Table: ionisation energy, mean nearest-neighbour distance, electron affinity and minimum direct gap of films that contain lanthanum

The table below lists the ionisation energy, mean nearest-neighbour distance, electron affinity and minimum direct gap of 13 films that contain lanthanum, all calculated with PBEsol in the unnamed plane-wave code.

```
crystal,crystal structure,film,ionisation energy (eV),mean nearest-neighbour distance (Å),electron affinity (eV),minimum direct gap (eV)
La3YO6(11-20),P3m1,3.8 Å,4.2,2.1936,1.412,2.876
LaOF(0001),R-3m,20.1 Å,5.6,2.4362,1.598,4.043
LaSO(110),Cmce,10.7 Å,3.5,2.2113,1.817,1.848
LaTaO4(110),Cmc2_1,7.6 Å,5.8,1.9782,1.894,3.924
LaScO3(100),Pnma,8.6 Å,5.7,2.1060,2.100,3.672
LaSi(010),Pnma,4.0 Å,2.7,2.6743,2.409,0.376
LaNbO4(101),I4_1/a,4.9 Å,6.9,1.9156,2.541,4.354
La2SeNF(110),C2/m,11.4 Å,4.5,2.4447,2.647,1.957
Ba2LaTaO6(010),C2/m,9.1 Å,5.1,2.1400,2.892,2.197
LaZnPO(100),P4/nmm,10.0 Å,3.9,2.3345,3.017,1.060
KLaTi2O6(100),I-42m,10.9 Å,6.2,1.9892,3.771,2.430
La2MgHfSO5(11-20),–,"11 Å, S at the surface",7.0,2.1336,3.930,3.063
LaTaSiGeO8(100),I-4m2,3.5 Å,6.7,1.7739,4.750,1.996
```

The mean nearest-neighbour distance was largest for LaSi(010) (2.6743 Å) and smallest for LaTaSiGeO8(100) (1.7739 Å). The table showed a tendency for the mean nearest-neighbour distance to be smaller in crystals whose ionisation energy was higher. LaOF(0001) and La3YO6(11-20) were one exception. Although LaOF(0001) had the higher ionisation energy (5.6 eV, against 4.2 eV for La3YO6(11-20)), its mean nearest-neighbour distance of 2.4362 Å was larger than the 2.1936 Å of La3YO6(11-20).